Screening results: elastic constant C13 and Young's modulus for crystals that contain gallium

We ran LDA calculations in VASP for 11 crystals that contain gallium. The table gives the resulting elastic constant C13 and Young's modulus for each of them.

| crystal | structure | C13 (GPa) | Young's modulus (GPa) |
|---|---|---|---|
| Li5GaTeN2 | P4/mmm | 24.2 | 64 |
| Al3GaSb4 | P-4m2 | 42.1 | 78 |
| AlGa2Sb3 | P3m1 | 28.7 | 81 |
| Al2Ga2InAs5 | R3m | 37.4 | 99 |
| AlGa2As3 | P3m1 | 37.0 | 111 |
| AlGa4P5 | R3m | 44.1 | 135 |
| ScGaCu2O4 | P-3m1 | 123.0 | 144 |
| ScGaIn2O6 | R3 | 131.7 | 200 |
| GaInN2 | P-4m2 | 141.1 | 201 |
| BaGaO2F | P4/mmm | 87.2 | 223 |
| GaN | wurtzite | 101.5 | 287 |

GaInN2 stands out with the highest elastic constant C13 in the table (141.1 GPa), and Li5GaTeN2 has the lowest elastic constant C13 (24.2 GPa). Crystals with a higher Young's modulus mostly have a higher elastic constant C13 as well, though the trend is not strict. An exception to this trend shows up with AlGa2As3 and Al3GaSb4. Although AlGa2As3 has the higher Young's modulus of the two (111 GPa against 78 GPa), its elastic constant C13 is lower, at 37.0 GPa against 42.1 GPa. The same happens with BaGaO2F and ScGaCu2O4. Although BaGaO2F has the higher Young's modulus of the two (223 GPa versus 144 GPa), its elastic constant C13 is lower, with 87.2 GPa for BaGaO2F against 123.0 GPa for ScGaCu2O4.

Whether all of these crystals can be made is not something calculations of this kind can answer. Some exist only on paper.